# Silicon-doped crystals: calculated distance to the site's neighbours, change in volume per atom and maximum gap near the Fermi level

We calculated the distance to the site's neighbours, change in volume per atom and maximum gap near the Fermi level of 12 silicon-doped crystals at the PBE level with the unnamed code. The values are listed in the table below.

```json
[
  {"crystal": "AlN", "crystal structure": "zinc blende", "defect": "Si-doped, cell of 54 atoms", "mean distance to neighbours (Å)": 2.2327, "change in volume (%)": 3.41, "max. gap near the Fermi level (eV)": 1.17},
  {"crystal": "Be2Al3GaO8", "crystal structure": "Pm", "defect": "Si-doped, cell of 42 atoms", "mean distance to neighbours (Å)": 1.6513, "change in volume (%)": -0.09, "max. gap near the Fermi level (eV)": 2.93},
  {"crystal": "Sc4AlInN6", "crystal structure": "C2", "defect": "Si-doped, cell of 48 atoms", "mean distance to neighbours (Å)": 2.5102, "change in volume (%)": 3.87, "max. gap near the Fermi level (eV)": 0.26},
  {"crystal": "Al2Os", "crystal structure": "I4/mmm", "defect": "Si-doped, −1.6% biaxial strain in the (001) plane, cell of 48 atoms", "mean distance to neighbours (Å)": 2.7899, "change in volume (%)": -0.28, "max. gap near the Fermi level (eV)": 0.41},
  {"crystal": "Zr3N4", "crystal structure": "Fd-3m", "defect": "Si-doped, cell of 28 atoms", "mean distance to neighbours (Å)": 2.7286, "change in volume (%)": 3.04, "max. gap near the Fermi level (eV)": 0.30},
  {"crystal": "GaAs", "crystal structure": "zinc blende", "defect": "Si-doped, cell of 32 atoms", "mean distance to neighbours (Å)": 2.4100, "change in volume (%)": -0.32, "max. gap near the Fermi level (eV)": 0.24},
  {"crystal": "Al5HO8", "crystal structure": "P6_3mc", "defect": "Si-doped, cell of 28 atoms", "mean distance to neighbours (Å)": 2.0312, "change in volume (%)": 2.52, "max. gap near the Fermi level (eV)": 3.13},
  {"crystal": "Al2Ga2AsP3", "crystal structure": "Cm", "defect": "Si-doped, cell of 32 atoms", "mean distance to neighbours (Å)": 2.4121, "change in volume (%)": -0.10, "max. gap near the Fermi level (eV)": 1.14},
  {"crystal": "InAlN2", "crystal structure": "P3m1", "defect": "Si-doped, +1.5% biaxial strain in the (0001) plane, cell of 36 atoms", "mean distance to neighbours (Å)": 1.8029, "change in volume (%)": -1.50, "max. gap near the Fermi level (eV)": 1.11},
  {"crystal": "AlGa4In3P8", "crystal structure": "Pm", "defect": "Si-doped, cell of 32 atoms", "mean distance to neighbours (Å)": 2.3298, "change in volume (%)": -0.14, "max. gap near the Fermi level (eV)": 0.63},
  {"crystal": "AlGa3O6", "crystal structure": "Cm", "defect": "Si-doped, cell of 30 atoms", "mean distance to neighbours (Å)": 1.6698, "change in volume (%)": 0.68, "max. gap near the Fermi level (eV)": 2.41},
  {"crystal": "B2Te5", "crystal structure": "I4/m", "defect": "Si-doped, cell of 28 atoms", "mean distance to neighbours (Å)": 2.5616, "change in volume (%)": 1.37, "max. gap near the Fermi level (eV)": 0.66}
]
```

The values of change in volume per atom span the interval between -1.50 %, for Si-doped InAlN2, and 3.87 %, for Si-doped Sc4AlInN6. We find no consistent trend linking the change in volume per atom to the distance to the site's neighbours among the entries listed. A mean change in volume per atom of 0.01 % is found for the 5 crystals that contain gallium, and a mean of 1.78 % for all others.